## Density and volume per atom for crystals that contain molybdenum

Below you will find 18 crystals that contain molybdenum. Their density and volume per atom were computed with PET-MAD-S 1.6+D3(BJ) in UPET 0.3.1. The mean atomic mass column is not computed by the method. It is fixed by the formula of each crystal.

| crystal | structure | density (g/cm³) | mean atomic mass (u) | volume per atom (Å³) |
|---|---|---|---|---|
| NaLiZrMoO6 | R3 | 4.51 | 31.31 | 11.521 |
| Ba2ZnMoO6 | Fm-3m | 6.69 | 53.20 | 13.197 |
| HfMoO5 | Pm | 6.31 | 50.63 | 13.328 |
| Ba2CaMoO6 | Fm-3m | 5.77 | 50.67 | 14.576 |
| WMoS4 | Pmma | 6.32 | 68.01 | 17.862 |
| WMoSeS3 | Pm | 6.81 | 75.82 | 18.485 |
| Mo4Se3S5 | Pm | 5.71 | 65.08 | 18.923 |
| MoSeS | P3m1 | 5.98 | 68.99 | 19.159 |
| WMoSe2S2 | P-3m1 | 7.22 | 83.64 | 19.234 |
| Mo2TeS3 | P2_1/m | 5.76 | 69.28 | 19.969 |
| WMo3Se6S2 | Cm | 6.96 | 84.14 | 20.061 |
| Mo2Se3S | Pmn2_1 | 6.35 | 76.81 | 20.073 |
| W2Mo2Se7S | P3m1 | 7.79 | 95.37 | 20.328 |
| Mo4Se7S | Pm | 6.58 | 80.72 | 20.375 |
| WMo3Se8 | Imm2 | 7.35 | 91.95 | 20.776 |
| W3MoSe8 | Imm2 | 8.50 | 106.60 | 20.815 |
| Mo2TeSe3 | P3m1 | 7.06 | 92.74 | 21.814 |
| WMoTe2Se2 | P3m1 | 8.41 | 115.49 | 22.796 |

Crystals with a larger volume per atom tend to have a higher mean atomic mass as well, though not in every case. Compare MoSeS with WMoSeS3: MoSeS has a larger volume per atom (19.159 Å³ versus 18.485 Å³), and still its mean atomic mass of 68.99 u is lower than the 75.82 u of WMoSeS3. Among these crystals, WMoTe2Se2 has the largest volume per atom (22.796 Å³) and NaLiZrMoO6 the smallest (11.521 Å³).